Listed below are the band gaps of 6 crystals of space group P3m1, as obtained from calculations at the vdW-DF-cx level with Quantum ESPRESSO 7.5. The geometries were taken from an earlier relaxation with r2SCAN. The mean atomic mass is determined by the formula of each crystal and is therefore independent of the calculations.

| crystal | mean atomic mass (u) | band gap (eV) |
|---|---|---|
| Ta2Mo2CN3 | 76 | 0.000 |
| GaIn2As3 | 87 | 0.000 |
| Al2GaAs3 | 58 | 1.107 |
| TaNbVC3 | 60 | 0.000 |
| Zn2TeS | 73 | 0.278 |
| Mg2TeS | 52 | 1.628 |

In the majority of cases, the crystals of higher mean atomic mass are those of smaller band gap. Zn2TeS and TaNbVC3 go against this tendency. Zn2TeS has the higher mean atomic mass of the two (73 u against 60 u). Yet its band gap is larger: 0.278 eV against 0.000 eV.